## Crystals of the Cu3Au type and their Debye temperature, shear modulus and mean nearest-neighbour distance

Calculations with PBEsol, carried out in Quantum ESPRESSO 7.5, yielded the Debye temperature, shear modulus and mean nearest-neighbour distance of the 16 crystals of the Cu3Au type shown in the table.

```json
[
  {"crystal": "Mn3Fe", "elastic Debye temperature (K)": 652, "shear modulus (GPa)": 163.02, "mean nearest-neighbour distance (Å)": 2.435},
  {"crystal": "NbCo3", "elastic Debye temperature (K)": 579, "shear modulus (GPa)": 152.14, "mean nearest-neighbour distance (Å)": 2.536},
  {"crystal": "Ru3Mo", "elastic Debye temperature (K)": 535, "shear modulus (GPa)": 180.00, "mean nearest-neighbour distance (Å)": 2.692},
  {"crystal": "PtRh3", "elastic Debye temperature (K)": 443, "shear modulus (GPa)": 155.68, "mean nearest-neighbour distance (Å)": 2.697},
  {"crystal": "HfAl3", "elastic Debye temperature (K)": 421, "shear modulus (GPa)": 68.66, "mean nearest-neighbour distance (Å)": 2.867},
  {"crystal": "Ti3Hg", "elastic Debye temperature (K)": 329, "shear modulus (GPa)": 54.08, "mean nearest-neighbour distance (Å)": 2.884},
  {"crystal": "Pt3Rh", "elastic Debye temperature (K)": 308, "shear modulus (GPa)": 98.69, "mean nearest-neighbour distance (Å)": 2.744},
  {"crystal": "LiGa3", "elastic Debye temperature (K)": 272, "shear modulus (GPa)": 23.82, "mean nearest-neighbour distance (Å)": 2.817},
  {"crystal": "CuAg3", "elastic Debye temperature (K)": 263, "shear modulus (GPa)": 39.61, "mean nearest-neighbour distance (Å)": 2.792},
  {"crystal": "Ag3Au", "elastic Debye temperature (K)": 220, "shear modulus (GPa)": 36.22, "mean nearest-neighbour distance (Å)": 2.868},
  {"crystal": "LaY3", "elastic Debye temperature (K)": 201, "shear modulus (GPa)": 19.56, "mean nearest-neighbour distance (Å)": 3.559},
  {"crystal": "CuAu3", "elastic Debye temperature (K)": 196, "shear modulus (GPa)": 36.56, "mean nearest-neighbour distance (Å)": 2.808},
  {"crystal": "YSn3", "elastic Debye temperature (K)": 196, "shear modulus (GPa)": 21.56, "mean nearest-neighbour distance (Å)": 3.280},
  {"crystal": "SrLa3", "elastic Debye temperature (K)": 156, "shear modulus (GPa)": 13.98, "mean nearest-neighbour distance (Å)": 3.750},
  {"crystal": "MgCd3", "elastic Debye temperature (K)": 156, "shear modulus (GPa)": 11.67, "mean nearest-neighbour distance (Å)": 3.079},
  {"crystal": "Au3Pb", "elastic Debye temperature (K)": 76, "shear modulus (GPa)": 6.10, "mean nearest-neighbour distance (Å)": 3.021}
]
```

A higher shear modulus is in general accompanied by a smaller mean nearest-neighbour distance. The tendency is not followed by Ti3Hg and LiGa3. Although the shear modulus of Ti3Hg is higher (54.08 GPa against 23.82 GPa), its mean nearest-neighbour distance is larger than that of LiGa3 (2.884 Å against 2.817 Å). With 3.750 Å, the mean nearest-neighbour distance of SrLa3 is the largest in the table. That of Mn3Fe, 2.435 Å, is the smallest.